**Table of formation energy, density and mean nearest-neighbour distance for crystals of two elements**

This table contains 11 crystals of two elements with their formation energy, density and mean nearest-neighbour distance, calculated with SevenNet-l3i5 in SevenNet 0.13.0.

```
crystal,formation energy (eV/atom),density (g/cm³),mean nearest-neighbour distance (Å)
AuPb4 (Ccce),-0.06,11.520,3.0056
Mg5Zn3 (Amm2),-0.04,3.419,2.9238
PtTe (NiAs type),-0.23,12.006,2.8387
Ta2As3 (C2/m),-0.45,10.199,2.5910
Zn3Ru2 (P4_132),-0.09,9.258,2.5803
FeRu (C2/m),0.04,10.631,2.5282
Pt2Si3 (P-3m1),-0.45,9.880,2.4846
CoSi (NiAs type),-0.34,5.716,2.3342
NbN (WC type),-1.11,7.988,2.2476
KO (P-62m),-1.05,2.419,2.1047
SiC (R3m),-0.27,3.171,1.8952
```

Density and mean nearest-neighbour distance tend to rise together across the table. FeRu departs from the tendency relative to Mg5Zn3: density 10.631 g/cm³ against 3.419 g/cm³, mean nearest-neighbour distance 2.5282 Å against 2.9238 Å. Its mean nearest-neighbour distance is thus smaller although its density is higher.